Listed below are the defect formation energy and maximum gap near the Fermi level of 19 point defects in crystals that contain germanium, as calculated in VASP with PBEsol.

| crystal | crystal structure | defect | defect formation energy (eV) | max. gap near the Fermi level (eV) |
|---|---|---|---|---|
| GeSnBi4Te4Se4 | – | Sn-on-Bi antisite (site 2 of 4), sheet, cell of 28 atoms | -0.10 | 0.206 |
| SiGe2 | Imm2 | Si-on-Ge antisite (next to 4 Ge), cell of 30 atoms | 0.00 | 0.514 |
| Si7Ge5 | P3m1 | Ge-on-Si antisite (site 2 of 7), cell of 36 atoms | 0.03 | 0.263 |
| Ge6TeSe2S3 | P3m1 | Te-on-Se antisite (site 1 of 2), cell of 36 atoms | 0.49 | 0.249 |
| GeNi2O4 | spinel | H interstitial, cell of 29 atoms | 0.99 | 0.362 |
| SiGe | Cm | Cu interstitial, cell of 31 atoms | 1.44 | 0.203 |
| Ge3PbTe4 | Cm | Ge-on-Te antisite (site 3 of 3), cell of 24 atoms | 1.57 | 0.241 |
| GeTe | R3m | Te vacancy, +1.6% biaxial strain in the (0001) plane, cell of 31 atoms | 1.76 | 0.430 |
| Si5GeN8 | Pm | Ge-on-Si antisite (site 2 of 5), cell of 28 atoms | 2.58 | 3.886 |
| Mg2GeSnN4 | Pc | N vacancy (site 2 of 4), cell of 31 atoms | 2.66 | 1.328 |
| Ge2SiN4 | Cc | Li interstitial, cell of 29 atoms | 2.80 | 2.456 |
| Si5Ge | Imm2 | Si interstitial, cell of 31 atoms | 3.28 | 0.415 |
| Si2GeO6 | C2 | Ge-on-Si antisite, cell of 36 atoms | 3.57 | 4.434 |
| ZrSi3Ge2N8 | Pm | N vacancy (site 7 of 8), cell of 41 atoms | 3.59 | 0.899 |
| GeSn3O8 | Immm | O vacancy (site 1 of 3), cell of 23 atoms | 3.99 | 1.452 |
| SiGeSnO6 | P1 | O vacancy (site 5 of 6), cell of 26 atoms | 4.04 | 2.903 |
| Si3Ge2SnN8 | C2 | N vacancy (site 1 of 4), cell of 27 atoms | 4.05 | 0.938 |
| Mg2SiGeO6 | Cm | O vacancy (site 6 of 6), cell of 29 atoms | 5.76 | 2.121 |
| Zr3GeO8 | I-42m | O vacancy (3-fold site), cell of 47 atoms | 6.14 | 2.631 |

Crystals with a higher defect formation energy tend to have a larger maximum gap near the Fermi level as well, although the relation is not strict. The tendency does not hold for the N vacancy in Si3Ge2SnN8 and the Ge-on-Si antisite in Si5GeN8. The defect formation energy is 4.05 eV for the N vacancy in Si3Ge2SnN8 and 2.58 eV for the Ge-on-Si antisite in Si5GeN8, but the maximum gap near the Fermi level of the N vacancy in Si3Ge2SnN8, 0.938 eV, is smaller than the 3.886 eV of the Ge-on-Si antisite in Si5GeN8. The largest maximum gap near the Fermi level in the table belongs to the Ge-on-Si antisite in Si2GeO6, at 4.434 eV, while the smallest is that of the Cu interstitial in SiGe, at 0.203 eV. Each defect is taken to be neutral, and its energy is calculated for the exchange of atoms with the pure elements.